Crystals of space group P-62m: mean nearest-neighbour distance, density and formation energy

The table lists the mean nearest-neighbour distance, density and formation energy of 10 crystals of space group P-62m. All values were calculated with r2SCAN in VASP.

```
crystal	mean nearest-neighbour distance (Å)	density (g/cm³)	formation energy (eV/atom)
K3Nb3B2O12	1.8427	3.85	-2.79
Ta2RuN3	2.0667	12.62	-0.88
TaNb5N6	2.2028	9.47	-1.34
V3Au2TeS6	2.3753	6.89	-0.78
V10Si3Sn3	2.4740	6.59	-0.15
ThGaRh	2.7953	11.02	-0.97
LaGaPt	2.8495	10.31	-1.12
CaInGe	2.9151	5.13	-0.51
LaCdIr	2.9201	10.66	-0.60
LiHf5	3.0672	11.65	0.20
```

Where the mean nearest-neighbour distance was larger, the formation energy was mostly higher too. LaGaPt and V3Au2TeS6 did not fit this. The mean nearest-neighbour distance of LaGaPt was larger (2.8495 Å against 2.3753 Å), but its formation energy, -1.12 eV/atom, was lower than the -0.78 eV/atom of V3Au2TeS6. The mean nearest-neighbour distance was largest for LiHf5 and smallest for K3Nb3B2O12, with values of 3.0672 Å and 1.8427 Å.